# Computed volumes per atom for crystals of space group Pmc2_1

The following table holds volumes per atom of 15 crystals of space group Pmc2_1, as computed with PBE in GPAW 26.7.0. Mean atomic mass needs no calculation. The formula fixes it.

```
crystal     mean atomic mass (u)  volume per atom (Å³)
TiSiO4                        23                19.164
NaBS2                         24                22.124
CaF2                          26                14.681
SrCa2MgSi2                    41                27.045
Al2FeCo                       42                12.491
TaVO5                         45                16.168
TiMoSi2                       50                14.540
HfTi3Si4                      54                15.589
Al2SbAs                       63                26.663
HfCo2MoSi2                    75                13.538
Ru2AsP                        77                14.734
ZnCdSe2                       84                26.411
PdPtSi2                       89                15.269
ZrTa3Si2                     115                16.950
CuBiTeSe                     120                29.317
```

For the volume per atom, CuBiTeSe leads the table with 29.317 Å³, and Al2FeCo comes last with 12.491 Å³. The volume per atom and the mean atomic mass vary here without any clear connection. CaF2 and Ru2AsP have nearly the same volume per atom (14.681 Å³ and 14.734 Å³), but their mean atomic mass differs clearly: 26 u against 77 u.